### Calculated density, volume per atom and elastic constant C12 of crystals that contain molybdenum

The table lists density, volume per atom and elastic constant C12 for 13 crystals that contain molybdenum, calculated with PBEsol in VASP.

| crystal | density (g/cm³) | volume per atom (Å³) | C12 (GPa) |
|---|---|---|---|
| CrMoC2 (P4/mmm) | 7.56 | 9.4 | 246 |
| TiTa2Mo3 (P4/mmm) | 12.05 | 16.0 | 157 |
| WMoC2 (P-3m1) | 12.20 | 10.3 | 260 |
| MoO2 (Fd-3m) | 6.33 | 11.2 | 81 |
| TiMoSi (P3m1) | 6.12 | 15.5 | 126 |
| MoP (I4_1md) | 7.43 | 14.2 | 181 |
| W5Mo3 (R32) | 15.81 | 15.8 | 204 |
| HfMoN2 (P-3m1) | 11.77 | 10.7 | 177 |
| TaNbMoP3 (R3) | 8.51 | 15.0 | 119 |
| Li5MoP2N (P4/mmm) | 3.10 | 12.3 | 61 |
| TiMo (CsCl type) | 7.82 | 15.3 | 159 |
| MoSnSe4 (I-4) | 4.93 | 29.8 | 10 |
| PtMo3 (Cu3Au type) | 13.26 | 15.1 | 238 |

Across the table, the elastic constant C12 ranges from 10 GPa for MoSnSe4 to 260 GPa for WMoC2. A higher density mostly goes with a higher elastic constant C12 in this set. The tendency does not hold in every case. Compare TiTa2Mo3 and CrMoC2: the former has the higher density (12.05 g/cm³ against 7.56 g/cm³), but its elastic constant C12 is lower (157 GPa against 246 GPa).